We calculate the maximum shift of a host atom, outward shift of the neighbours and defect formation energy of 11 point defects in crystals that contain barium with r2SCAN, using the unnamed plane-wave code, and collect the results in the table below.

```
crystal       crystal structure                                       defect  max. shift of a host atom (Å)  mean outward shift of neighbours (Å)  defect formation energy (eV)
Ba3TiTa2O9                P-3m1          Ti-on-Ta antisite, cell of 45 atoms                           0.05                                   0.0                        −1.548
BaAl2               cubic Laves                 Al vacancy, cell of 23 atoms                           0.21                                   0.2                         0.939
AcBa3                  P6_3/mmc                 Ba vacancy, cell of 23 atoms                           0.35                                   0.0                         1.193
BaGa6Ir                  P4/mmm  Ga vacancy (next to 5 Ga), cell of 31 atoms                           0.08                                   0.1                         1.278
Ba5Si3                   P4/ncc  Si vacancy (next to 9 Ba), cell of 31 atoms                           0.14                                   0.1                         1.760
Ba2Hg3Pd7O14               C2/m    O vacancy (site 5 of 5), cell of 25 atoms                           0.41                                  −0.3                         1.911
BaSi2                 CdI2 type          Si-on-Ba antisite, cell of 27 atoms                           0.19                                   0.1                         2.104
K2BaSi4                    Ima2  Ba vacancy (16-fold site), cell of 27 atoms                           0.96                                   0.0                         3.247
BaCaAu2Sb2                P-3m1                 Ba vacancy, cell of 23 atoms                           0.09                                   0.0                         3.835
Ba2ScPbO6                 Fm-3m                 Ba vacancy, cell of 29 atoms                           0.15                                   0.1                        10.376
BaSrTi2O6                   R3m   Ti vacancy (site 1 of 2), cell of 39 atoms                           0.17                                   0.1                        16.002
```

The defect formation energy does not follow the maximum shift of a host atom in any clear way across these crystals. The Ti vacancy in BaSrTi2O6 has the highest defect formation energy in the table (16.002 eV), and the Ti-on-Ta antisite in Ba3TiTa2O9 has the lowest defect formation energy (−1.548 eV). For the 4 crystals that contain oxygen, the mean defect formation energy is 6.685 eV, compared with 2.051 eV for the rest.